This table gives the Fermi velocities of 12 crystals that contain copper. The values are results of calculations with LDA in Quantum ESPRESSO 7.5. A prior relaxation with PBEsol provided the crystal structures. The mean atomic mass is not a result of the calculations. It follows directly from the formula.

```
crystal,structure,mean Fermi velocity (×10⁵ m/s),mean atomic mass (u)
CoNi2Cu,P-6m2,2.9,60
CoNi2Cu,I-4m2,2.5,60
CuAgPdSn,F-43m,10.2,99
CuPt,R-3m,7.5,129
CoCu,CsCl type,3.2,61
CoCuAg,Imm2,2.2,77
Ti2CuRu,P4mm,2.8,65
TiCu,WC type,2.9,56
CuSbSe2,P3m1,4.0,86
InNiCuSn,F-43m,7.2,89
CuPt,WC type,7.3,129
CoNi2Cu,P3m1,2.6,60
```

Crystals with a higher Fermi velocity tend to have a higher mean atomic mass as well. The rule is not strict. Not every pair follows this. TiCu has a Fermi velocity of 2.9 ×10⁵ m/s, and CoCuAg one of 2.2 ×10⁵ m/s. The mean atomic mass of TiCu is lower, however, at 56 u compared with 77 u. The Fermi velocity reaches its maximum for CuAgPdSn and its minimum for CoCuAg. The two values are 10.2 ×10⁵ m/s and 2.2 ×10⁵ m/s.